A table of crystals of three elements and their minimum direct gaps

This table collects 14 crystals of three elements together with their minimum direct gaps. The values come from calculations with RPBE, run in VASP. The crystal structures themselves come from an earlier relaxation with PBEsol, a separate method. The mean atomic mass is worked out from the formula, not from the calculations.

```json
[
  {"crystal": "CdPbSe2", "structure": "R-3m", "mean atomic mass (u)": 119.4, "minimum direct gap (eV)": 0.8},
  {"crystal": "Bi2SeO2", "structure": "I4/mmm", "mean atomic mass (u)": 105.8, "minimum direct gap (eV)": 1.6},
  {"crystal": "BaSeS3", "structure": "P2_1/m", "mean atomic mass (u)": 62.5, "minimum direct gap (eV)": 1.0},
  {"crystal": "ZnSiAs2", "structure": "I-42d", "mean atomic mass (u)": 60.8, "minimum direct gap (eV)": 1.2},
  {"crystal": "WSnO5", "structure": "Pm", "mean atomic mass (u)": 54.6, "minimum direct gap (eV)": 1.2},
  {"crystal": "WMoO6", "structure": "P4cc", "mean atomic mass (u)": 47.0, "minimum direct gap (eV)": 0.8},
  {"crystal": "Ca4SiGe", "structure": "P4/mmm", "mean atomic mass (u)": 43.5, "minimum direct gap (eV)": 0.5},
  {"crystal": "CaCrS4", "structure": "I4_1/amd", "mean atomic mass (u)": 36.7, "minimum direct gap (eV)": 0.2},
  {"crystal": "YScO3", "structure": "C2/m", "mean atomic mass (u)": 36.4, "minimum direct gap (eV)": 3.9},
  {"crystal": "AlCuO2", "structure": "P6_3/mmc", "mean atomic mass (u)": 30.6, "minimum direct gap (eV)": 2.6},
  {"crystal": "ZrSiO4", "structure": "I-4m2", "mean atomic mass (u)": 30.6, "minimum direct gap (eV)": 3.6},
  {"crystal": "Sc5AlN6", "structure": "C2/m", "mean atomic mass (u)": 28.0, "minimum direct gap (eV)": 0.7},
  {"crystal": "ScAlN2", "structure": "I4_1/amd", "mean atomic mass (u)": 25.0, "minimum direct gap (eV)": 1.1},
  {"crystal": "NaLiS2", "structure": "P6_3/mmc", "mean atomic mass (u)": 23.5, "minimum direct gap (eV)": 1.1}
]
```

The minimum direct gap runs from 0.2 eV for CaCrS4 up to 3.9 eV for YScO3. In this table, the mean atomic mass and the minimum direct gap are not related in any clear way. CaCrS4 and YScO3 are close in mean atomic mass, 36.7 u against 36.4 u, yet they differ clearly in minimum direct gap, 0.2 eV against 3.9 eV.